### Calculated work function, surface energy and density of states near the Fermi level of films that contain gold

The table below lists the work function, surface energy and density of states near the Fermi level of 15 films that contain gold, all calculated with PBEsol in VASP.

```
crystal            crystal structure    film  work function (eV)  surface energy (J/m²)  DOS within 0.2 eV of the Fermi level (states/eV per atom)
AgAu5(110)                      C2/m   5.4 Å               5.082                    1.3                                                      0.257
ZnAu(10-10)                NiAs type  13.6 Å               4.093                    0.7                                                      0.284
BeAu(001)                      P2_13   7.0 Å               4.940                    1.4                                                      0.309
Au2SnTe3(100)                   Imm2   6.8 Å               4.736                    0.3                                                      0.331
Al2CuAu(100)                  P2_1/m   6.2 Å               4.415                    1.3                                                      0.332
In4AuPdSb4(010)                 C222  17.7 Å               4.200                    0.4                                                      0.439
CoAuSi2(100)                  Pmn2_1   7.0 Å               4.823                    1.6                                                      0.448
In2NiCu2Au(11-20)               P3m1   4.4 Å               4.421                    1.0                                                      0.452
CuAuSn8(100)                    C222  12.9 Å               4.254                    0.7                                                      0.476
ScAu2(100)                    I4/mmm   7.0 Å               3.898                    1.8                                                      0.520
CuAuSb(010)                     Pmm2   6.3 Å               4.658                    0.8                                                      0.530
Li2Mg4CoAu(11-20)               R-3m   6.8 Å               3.815                    1.0                                                      0.633
Sr2AuC(001)                     Cmcm  12.5 Å               2.935                    0.6                                                      0.883
LaAu(010)                       Cmcm   5.7 Å               2.634                    0.8                                                      1.139
Zr2Hf2CuAu(100)                 C2/m  11.2 Å               4.015                    2.5                                                      1.419
```

There is a clear tendency here for a higher density of states near the Fermi level to come with a smaller work function. Compare CoAuSi2(100) with ZnAu(10-10). CoAuSi2(100) has a higher density of states near the Fermi level, 0.448 states/eV per atom against 0.284 states/eV per atom, and still its work function, at 4.823 eV, is larger than that of ZnAu(10-10), at 4.093 eV. No crystal in the table exceeds the density of states near the Fermi level of Zr2Hf2CuAu(100), at 1.419 states/eV per atom, and none falls below that of AgAu5(110), at 0.257 states/eV per atom.